Crystals that contain rhenium: density, volume per atom and formation energy

Below are density, volume per atom and formation energy for 16 crystals that contain rhenium. The values were computed with PBEsol, using VASP 6.6.1. Mean atomic mass: from the formula, not from the calculations.

\begin{tabular}{lrrrrr}
\hline
crystal & structure & density (g/cm³) & volume per atom (Å³) & formation energy (eV/atom) & mean atomic mass (u) \\
\hline
CrRe2O9 & P4/mmm & 6.13 & 12.84 & -1.57 & 47 \\
TaAl10Re & P312 & 5.76 & 15.29 & -0.21 & 53 \\
ReW3O12 & I4mm & 7.02 & 13.74 & -2.06 & 58 \\
ReW3O12 & Amm2 & 7.03 & 13.73 & -2.06 & 58 \\
CsReN2F2 & C2/c & 5.69 & 18.74 & -1.06 & 64 \\
CsReS4 & I4\_1/amd & 3.80 & 32.55 & -0.52 & 75 \\
Mn3Zn4Re & P4/mmm & 9.65 & 13.17 & 0.21 & 77 \\
Re3As2S3 & P-62m & 10.58 & 15.79 & 0.16 & 101 \\
Ru2ReSi & Heusler & 12.77 & 13.54 & 0.13 & 104 \\
Zr2Cr2ReW & C2/m & 11.26 & 16.14 & -0.17 & 109 \\
ReMo4 & C2/m & 12.46 & 15.19 & 0.03 & 114 \\
YTaZnRe & F-43m & 12.19 & 17.76 & 0.06 & 130 \\
Co3Pt2Re3 & Amm2 & 17.70 & 13.20 & -0.05 & 141 \\
RuRe & P-3m1 & 17.09 & 13.95 & -0.03 & 144 \\
Re3P & I-42m & 17.70 & 13.83 & -0.08 & 147 \\
PtReSb & half-Heusler & 14.31 & 19.45 & 0.79 & 168 \\
\hline
\end{tabular}

Crystals with a higher formation energy mostly have a higher mean atomic mass as well. Mn3Zn4Re and Re3P depart from this. The formation energy of Mn3Zn4Re is higher (0.21 eV/atom against -0.08 eV/atom), but its mean atomic mass is lower (77 u against 147 u). Of the crystals listed, 3 contain oxygen. Their mean formation energy is -1.90 eV/atom, against -0.06 eV/atom for the others.